In this section we compare 10 crystals of space group P2/m. With r2SCAN+rVV10 in VASP, we calculate their effective electron mass and lattice parameter a, which the table lists.

```
crystal     electron mass (mₑ)   a (Å)
TlCu7O4                    0.2  4.2664
Y6ScInN8                   0.3  5.9155
YSc2InN4                   0.3  5.6528
HfPt2SnSe8                 0.4  6.3907
HfPdS4                     0.4  5.7257
HfPtS4                     0.5  5.7994
HfPt2SnS8                  0.5  6.1085
PtSnS4                     0.5  5.5792
PtSnSe2S2                  0.6  5.7742
Cu7AuO4                    1.3  4.2903
```

Cu7AuO4 has the largest effective electron mass in the table (1.3 mₑ), and TlCu7O4 has the smallest effective electron mass (0.2 mₑ). Sorting the crystals by lattice parameter a does not bring the effective electron mass into any clear order. With a lattice parameter a of 4.2664 Å for TlCu7O4 and 4.2903 Å for Cu7AuO4, the two crystals are almost equal in this respect, yet the effective electron mass is 0.2 mₑ for TlCu7O4 and 1.3 mₑ for Cu7AuO4.